This page gathers distance to the site's neighbours, change in volume per atom and substitution energy for 8 lead-doped crystals. None of these numbers are measured. They come from MACE-MPA-0 calculations run in MACE 0.3.16.

```
crystal    crystal structure                                                             defect  mean distance to neighbours (Å)  change in volume (%)  substitution energy (eV)
Ru7Mo                   Cmm2                                         Pb-doped, cell of 32 atoms                            2.797                 1.018                     2.418
ScGa2InO6                 R3                                         Pb-doped, cell of 40 atoms                            2.244                 1.089                     2.183
In3Sb2As                P3m1                                         Pb-doped, cell of 24 atoms                            2.908                 1.199                     0.740
AlInAs2                P-4m2  Pb-doped, +3% biaxial strain in the (001) plane, cell of 32 atoms                            2.790                 1.865                     1.308
MgSc2S4               spinel                                         Pb-doped, cell of 28 atoms                            2.829                 2.518                     4.451
AlGaW2B2                Amm2                                         Pb-doped, cell of 30 atoms                            2.602                 3.063                     3.441
InAlN2                    Cm                                         Pb-doped, cell of 36 atoms                            2.244                 3.495                     4.684
AlBN2                   P3m1                                         Pb-doped, cell of 36 atoms                            2.093                 4.490                     7.502
```

Among these crystals, Pb-doped AlBN2 has the highest substitution energy (7.502 eV) and Pb-doped In3Sb2As the lowest (0.740 eV). Crystals with a larger change in volume per atom tend to have a higher substitution energy as well, though not in every case. Not every pair follows this. For Pb-doped In3Sb2As the change in volume per atom is 1.199 % and the substitution energy is 0.740 eV. For Pb-doped Ru7Mo they are 1.018 % and 2.418 eV. So the larger change in volume per atom here comes with the lower substitution energy. Averaged over the 4 crystals that contain indium, the substitution energy is 2.229 eV, compared with 4.453 eV for the rest.